The table lists the maximum gap near the Fermi level and maximum atomic spin moment of 17 point defects in crystals that contain hafnium, calculated with PBE in VASP.

\begin{tabular}{lrrrr}
\hline
crystal & crystal structure & defect & max. gap near the Fermi level (eV) & max. spin moment of an atom (μB) \\
\hline
ZrHf3O8 & P-4m2 & 16.7\% Ta & 3.8 & 0.670 \\
Li8HfO6 & R-3 & 8.33\% N & 3.8 & 0.504 \\
ZrHfSi2O8 & I-4m2 & Bi-doped, cell of 48 atoms & 3.7 & 0.218 \\
LaHf2AgO6 & Pmn2\_1 & Ag vacancy, cell of 39 atoms & 3.0 & 0.139 \\
SrHfO3 & I4/mcm & Bi-doped, cell of 40 atoms & 2.9 & 0.407 \\
HfO2 & P2\_1/c & 25\% Nb & 2.9 & 0.698 \\
Hf2SiGeO8 & I-4 & 6.25\% N & 2.8 & 0.517 \\
Ba3HfTi2O9 & Pmm2 & Hf-on-Ba antisite (site 2 of 2), cell of 30 atoms & 2.7 & 0.384 \\
ZrHfO4 & C2/m & 16.7\% Sb & 2.3 & 0.249 \\
HfGeO4 & I4\_1/a & Bi-doped, cell of 24 atoms & 2.3 & 0.175 \\
Hf2TiVO8 & Pm & V-on-Hf antisite (site 2 of 2), cell of 24 atoms & 2.2 & 0.942 \\
La2HfWO8 & Pc & La vacancy (site 1 of 2), cell of 23 atoms & 2.1 & 0.540 \\
Ba2ZrHfO6 & P4/mmm & P-doped, cell of 30 atoms & 1.7 & 0.306 \\
Li2HfWO6 & R3 & Ni-doped, cell of 40 atoms & 1.3 & 1.332 \\
HfSn3O8 & C2/m & 12.5\% N & 0.9 & 0.592 \\
HfSiC2 & P3m1 & N-doped, cell of 32 atoms & 0.8 & 0.091 \\
HfNiO3 & R-3 & Hf vacancy, cell of 39 atoms & 0.3 & 1.580 \\
\hline
\end{tabular}

The maximum gap near the Fermi level does not follow the maximum atomic spin moment in any clear way here.